What follows is a table of 9 crystals of space group Cmmm that contain indium with their mean nearest-neighbour distance and density, each value calculated with PET-OMat-S in UPET.

| crystal | mean nearest-neighbour distance (Å) | density (g/cm³) |
|---|---|---|
| Zr2InNiAu | 2.70 | 9.62 |
| Zr2InFeCo | 2.60 | 7.85 |
| AlGa4InN6 | 2.10 | 6.85 |
| MgZrInNi2 | 2.62 | 6.80 |
| BaHfInSi2 | 2.78 | 6.58 |
| In4SbAs2P | 2.83 | 6.49 |
| Sc2GaInN4 | 2.21 | 5.93 |
| Y2Sc5InN8 | 2.29 | 5.20 |
| Al3In | 3.00 | 4.21 |

The mean nearest-neighbour distance and the density do not seem to be connected in any obvious way here. No crystal in the table has a mean nearest-neighbour distance above that of Al3In, which is 3.00 Å, or below that of AlGa4InN6, which is 2.10 Å.